For 18 crystals that contain zinc we collect here the band gap, volume per atom and density, obtained from calculations with PBEsol in VASP. The mean atomic mass is not a result of the calculations. It follows directly from the chemical formula.

```
crystal	structure	mean atomic mass (u)	band gap (eV)	volume per atom (Å³)	density (g/cm³)
ZnHg2Pd	Pmm2	143	0.00	17.53	13.572
ZnCdHg2Se2S2	Pmm2	100	0.00	25.27	6.580
ZnTe	Cmcm	96	0.00	22.90	6.997
Mg2Zn2Cd4Te5Se3	Pm	94	0.66	29.93	5.216
LaZn2SnAs	P4/nmm	93	0.00	21.52	7.151
Zn2Sn2SbAs3	C2	89	0.00	26.50	5.598
EuZn3	Fm-3m	87	0.00	18.16	7.956
ZnSe2	Pa-3	74	0.68	20.28	6.097
ZnAg6Cl8	Fm-3m	66	0.98	21.16	5.213
Mg2ZnCd2Ni	F222	66	0.00	17.51	6.283
KZnAs	P6_3/mmc	60	0.38	25.91	3.833
Zn4Al5Au	Cm	59	0.00	16.94	5.815
MgZnRh4O8	F-43m	45	0.79	11.01	6.781
K2ZnCdO3	P2_1	43	0.98	16.39	4.399
ScZn2S3F	P-6m2	42	1.60	15.23	4.531
MgZn2CdO4	P4mm	41	0.00	13.45	5.117
MnZnO2	P3m1	38	0.00	12.48	5.065
ZnAlC	half-Heusler	35	0.00	12.03	4.801
```

As a rule, crystals with a higher mean atomic mass also tend to have a larger volume per atom, though the tendency is not strict. The tendency breaks down for ZnHg2Pd and KZnAs: ZnHg2Pd has the higher mean atomic mass of the two (143 u against 60 u), yet its volume per atom (17.53 Å³) is smaller than that of KZnAs (25.91 Å³). A useful split is between the 4 crystals that contain oxygen and the others. The mean volume per atom is 13.33 Å³ for the former and 20.78 Å³ for the latter. Although KZnAs and Zn4Al5Au share nearly the same mean atomic mass (60 u versus 59 u), they differ clearly in volume per atom, at 25.91 Å³ and 16.94 Å³. In this set, no crystal exceeds Mg2Zn2Cd4Te5Se3 in volume per atom (29.93 Å³), and none falls below MgZnRh4O8 (11.01 Å³).